## Table of lattice parameter a and maximum zone-centre phonon frequency without LO shift for crystals of space group Pa-3 that contain sulfur

I ran PET-MAD-S 1.6 calculations in UPET for 7 crystals of space group Pa-3 that contain sulfur. The table gives their lattice parameter a and maximum zone-centre phonon frequency without LO shift.

\begin{tabular}{lrr}
\hline
crystal & a (Å) & max. phonon at Γ, no LO shift (cm⁻¹) \\
\hline
CdS2 & 6.3436 & 484 \\
SnS2 & 6.3379 & 319 \\
HfS2 & 6.2724 & 367 \\
ZnS2 & 5.9405 & 504 \\
GeS2 & 6.0008 & 301 \\
HgS2 & 6.4646 & 491 \\
PdS2 & 5.9308 & 470 \\
\hline
\end{tabular}

The lattice parameter a of HgS2 is the largest here, 6.4646 Å. The lattice parameter a of PdS2 is the smallest, 5.9308 Å. Lattice parameter a and maximum zone-centre phonon frequency without LO shift don't seem to be related here in any clear way.